**Computed density of states near the Fermi level and Fermi velocity for elemental crystals**

The density of states near the Fermi level and Fermi velocity of 10 elemental crystals fill the table below. None of these numbers is measured. PySCF computes them all with WC. The structures come from an earlier relaxation with PBEsol.

```
crystal   DOS within 0.2 eV of the Fermi level (states/eV per atom)  mean Fermi velocity (×10⁵ m/s)
Tl (hcp)                                                      0.381                            12.7
Lu (hcp)                                                      1.632                             3.1
Nb (bcc)                                                      1.480                             5.8
Pd (fcc)                                                      2.132                             3.0
Tb (hcp)                                                      3.201                             1.2
Ru (hcp)                                                      0.785                             6.7
Er (hcp)                                                      5.901                             0.8
Sc (hcp)                                                      1.924                             2.4
Hf (hcp)                                                      0.751                             4.0
Sm (hcp)                                                      4.015                             1.3
```

- Sort the crystals by density of states near the Fermi level, and their Fermi velocities mostly run the other way.
- Compare Nb with Hf. The density of states near the Fermi level is higher for Nb, 1.480 states/eV per atom against 0.751 states/eV per atom, and still the Fermi velocity of Nb is higher: 5.8 ×10⁵ m/s against 4.0 ×10⁵ m/s.
- No crystal here has a density of states near the Fermi level above that of Er, 5.901 states/eV per atom, and none falls below that of Tl, 0.381 states/eV per atom.